Results for crystals that contain zinc, volume per atom and density

Calculated volume per atom and density are given for 15 crystals that contain zinc. The calculations were done with PBE+D3 in CP2K 2026.2. The mean atomic mass was not calculated here. It is given by the chemical formula alone.

| crystal | mean atomic mass (u) | volume per atom (Å³) | density (g/cm³) |
|---|---|---|---|
| Ba3Mg2ZnB3O9F3 (R3) | 36.16 | 14.1 | 4.272 |
| Zn3GeO4 (Cm) | 41.60 | 13.1 | 5.268 |
| ZnGa2S4 (I-4) | 47.58 | 20.8 | 3.807 |
| ZnS (zinc blende) | 48.72 | 19.6 | 4.125 |
| CaZn2 (Imma) | 56.95 | 20.5 | 4.617 |
| Zn5PbS6 (P3m1) | 60.54 | 21.5 | 4.671 |
| Zn2Cd2TeS3 (P3m1) | 72.42 | 24.5 | 4.899 |
| Zn3CdHg2S6 (Cm) | 75.17 | 22.4 | 5.570 |
| MgZn2Te3 (Imm2) | 89.64 | 30.2 | 4.932 |
| LaZn2 (P6/mmm) | 89.89 | 22.1 | 6.747 |
| ZnCd5Se6 (P-3m1) | 91.77 | 22.5 | 6.784 |
| ZnTe (zinc blende) | 96.49 | 28.9 | 5.550 |
| Zn3CdHg2Se6 (Cm) | 98.63 | 25.8 | 6.339 |
| La6ZnPbC2 (P4/mmm) | 113.01 | 28.1 | 6.682 |
| Sr2ZnBi2 (Ibam) | 131.72 | 33.9 | 6.443 |

The volume per atom and the mean atomic mass tend to rise together. A larger volume per atom is mostly found with a higher mean atomic mass. Against this tendency, the mean atomic mass of Zn2Cd2TeS3 (72.42 u) is lower than that of LaZn2 (89.89 u), although Zn2Cd2TeS3 has a larger volume per atom (24.5 Å³ against 22.1 Å³). The same kind of deviation is also seen when MgZn2Te3 is compared with Zn3CdHg2Se6. A larger volume per atom is computed for MgZn2Te3 (30.2 Å³ against 25.8 Å³). Even so, a lower mean atomic mass is computed for MgZn2Te3 (89.64 u) than for Zn3CdHg2Se6 (98.63 u).